The table lists net spin moment per atom and density of states near the Fermi level for 14 films that contain cobalt, calculated with r2SCAN in the unnamed plane-wave code. Geometry relaxation was done separately, with PBEsol.

```
crystal           crystal structure                    film  net moment per atom (μB)  DOS within 0.2 eV of the Fermi level (states/eV per atom)
CoNiPtRu(110)                  P4mm                   7.4 Å                      0.80                                                        1.1
CoRh(10-11)                    R-3m                   4.5 Å                      1.46                                                        1.0
MnFe2Co(110)                 P4/mmm                   7.8 Å                      2.59                                                        0.8
In2CoNi(110)                 P4/mmm                   6.6 Å                      0.29                                                        0.8
AlCo(001)                      C2/m                   3.9 Å                      0.62                                                        0.8
Co2Si(100)                     Pnma                   7.2 Å                      0.74                                                        0.7
FeCoB(110)                     Fmmm                   7.1 Å                      1.24                                                        0.6
AlCo2Cu(001)                      –  8 Å, Al at the surface                      0.82                                                        0.6
CoNiB(010)                     Ima2                   7.4 Å                      0.51                                                        0.6
FeCoB2(100)                   I-4m2                   5.8 Å                      0.61                                                        0.5
CoNiCu4(11-20)                 R-3m                   3.8 Å                      0.44                                                        0.5
FeCo(001)                      Imma                  15.9 Å                      2.32                                                        0.5
Th2Co3NiAs4(100)                  –  8 Å, Ni at the surface                      0.08                                                        0.5
MnAl2Co(110)                      –  8 Å, Al at the surface                      0.94                                                        0.5
```

Knowing the net spin moment per atom of an entry says little about its density of states near the Fermi level in this table. A pair close in net spin moment per atom is AlCo(001) and FeCoB2(100) (0.62 μB, 0.61 μB). Their densities of states near the Fermi level are 0.8 states/eV per atom and 0.5 states/eV per atom.